For 7 crystals that contain tungsten I computed the mean nearest-neighbour distance and formation energy with PET-OMat-S. The calculations were carried out in UPET 0.3.1, and the table summarizes the results. The mean atomic mass column requires no calculation, as it is determined by the formula of each crystal.

```
crystal  structure  mean nearest-neighbour distance (Å)  formation energy (eV/atom)  mean atomic mass (u)
Al3NiW        I4mm                                 2.60                       -0.17                 64.70
AlNiCuW       P4mm                                 2.53                       -0.13                 83.27
HfWC2         R-3m                                 2.23                       -0.48                 96.59
ZrWSi        P-62m                                 2.64                       -0.56                101.05
MnW           Cmmm                                 2.58                        0.11                119.39
AlIrWMo       Pmmm                                 2.65                       -0.27                124.75
NbW2         P-3m1                                 2.79                       -0.05                153.53
```

- I observe a general tendency for the mean nearest-neighbour distance to be larger in crystals whose mean atomic mass is higher, with some exceptions.
- An exception is HfWC2: its mean atomic mass of 96.59 u is higher than that of Al3NiW (64.70 u), but its mean nearest-neighbour distance is smaller, 2.23 Å compared with 2.60 Å.
- The calculated mean nearest-neighbour distance is smallest for HfWC2, with 2.23 Å, and largest for NbW2, with 2.79 Å.